The table lists the maximum gap near the Fermi level and distance to the site's neighbours of 7 point defects in crystals that contain zirconium, calculated with HSE06 in the unnamed plane-wave code.

```
crystal,crystal structure,defect,max. gap near the Fermi level (eV),mean distance to neighbours (Å)
ZrO2,P2_1/c,"V-doped, cell of 24 atoms",3.360,2.1232
ScZrAgS4,Imma,"O-doped, cell of 28 atoms",1.480,2.3458
Ba2ZrO4,I4/mmm,"S-doped, cell of 35 atoms",4.199,2.4777
SrZrO3,Pnma,"Se-doped, cell of 40 atoms",4.229,2.5009
BaZrO3,cubic perovskite,16.7% P,1.409,2.6124
LiZrAlPd,F-43m,"Na-doped, cell of 32 atoms",1.061,2.8020
Zr2Te3Se,–,"Sb-doped, sheet, cell of 36 atoms",0.397,2.9974
```

Se-doped SrZrO3 has the largest maximum gap near the Fermi level in the table (4.229 eV), and Sb-doped Zr2Te3Se has the smallest maximum gap near the Fermi level (0.397 eV). Maximum gap near the Fermi level and distance to the site's neighbours mostly change in opposite directions, with larger maximum gaps near the Fermi level going along with smaller distances to the site's neighbours. Compare Se-doped SrZrO3 and V-doped ZrO2. With 4.229 eV, the maximum gap near the Fermi level of Se-doped SrZrO3 is larger than the 3.360 eV of V-doped ZrO2, yet its distance to the site's neighbours, 2.5009 Å, is larger than 2.1232 Å. A mean maximum gap near the Fermi level of 3.299 eV holds for the 4 crystals that contain oxygen. The rest average 0.979 eV.